## Table of mean nearest-neighbour distance, formation energy and minimum direct gap for crystals that contain tellurium

Using Quantum ESPRESSO with PBEsol, mean nearest-neighbour distance, formation energy and minimum direct gap were computed for 12 crystals that contain tellurium, and these values make up the table below. The mean atomic mass is not a calculated result: it follows directly from the formula.

\begin{tabular}{lrrrrr}
\hline
crystal & structure & mean atomic mass (u) & mean nearest-neighbour distance (Å) & formation energy (eV/atom) & minimum direct gap (eV) \\
\hline
Zn5Cd2Te7 & R3m & 103.21 & 2.654 & -0.364 & 0.822 \\
GePb3Te4 & P4/mmm & 150.58 & 3.093 & -0.262 & 0.415 \\
Mg3Te2S & P-3m1 & 60.03 & 2.808 & -0.980 & 1.153 \\
Cd4TeSe2S & Cm & 95.91 & 2.604 & -0.514 & 0.343 \\
SrPbTe2 & R-3m & 137.50 & 3.257 & -1.029 & 1.483 \\
SnTeO4 & Cmmm & 51.72 & 2.100 & -1.228 & 1.747 \\
Zn3Hg2Te5 & I-4m2 & 123.53 & 2.691 & -0.270 & 0.190 \\
LiIn2AgTe4 & I-4 & 106.86 & 2.743 & -0.391 & 0.808 \\
MgPb4Te3Se2 & I-4m2 & 139.38 & 2.928 & -0.336 & 0.633 \\
BaAl2Te4 & I422 & 100.24 & 2.767 & -0.853 & 1.604 \\
Li2ZrTeO6 & R3 & 32.87 & 1.962 & -2.137 & 3.224 \\
Li2ZnGeTe2Se2 & P1 & 70.63 & 2.478 & -0.603 & 1.479 \\
\hline
\end{tabular}

Next, set mean atomic mass against mean nearest-neighbour distance. On the whole, the crystals with a higher mean atomic mass are those with a larger mean nearest-neighbour distance. Compare Zn5Cd2Te7 with Mg3Te2S. With 103.21 u against 60.03 u, Zn5Cd2Te7 has the higher mean atomic mass, and still its mean nearest-neighbour distance is smaller: 2.654 Å against 2.808 Å. At the top of the range stands SrPbTe2, with a mean nearest-neighbour distance of 3.257 Å. At the bottom stands Li2ZrTeO6, with 1.962 Å.